For 7 films with (11-20) faces, we calculated the ionisation energy, electron affinity and minimum direct gap with PBE, using Quantum ESPRESSO, and the results are collected in the table below.

```
crystal            crystal structure                     film  ionisation energy (eV)  electron affinity (eV)  minimum direct gap (eV)
Sr2NF(11-20)                       –    8 Å, F at the surface                   2.422                    1.87                      0.6
CaMg2BiAs(11-20)                   –  10 Å, As at the surface                   3.886                    3.24                      0.6
SiSn(11-20)                     P3m1          8.5 Å, H-capped                   4.562                    3.66                      1.1
MgHg4S5(11-20)                   R3m                    6.3 Å                   5.690                    4.56                      1.1
Al4GaSbAs4(11-20)                R3m                    8.3 Å                   5.109                    4.12                      1.3
Cd4HgS5(11-20)                   R3m                    6.3 Å                   5.816                    4.33                      1.5
Mg2SeS(11-20)                    R3m                    8.3 Å                   6.255                    3.36                      2.9
```

There is a broad tendency for the ionisation energy to be higher in crystals whose minimum direct gap is larger. The trend does not hold for Al4GaSbAs4(11-20) and MgHg4S5(11-20). Although the minimum direct gap of Al4GaSbAs4(11-20), 1.3 eV, is larger than that of MgHg4S5(11-20), 1.1 eV, its ionisation energy is lower, at 5.109 eV against 5.690 eV. Of the entries, 3 crystals contain sulfur, and their mean minimum direct gap is 1.8 eV, whereas the remaining crystals average 0.9 eV.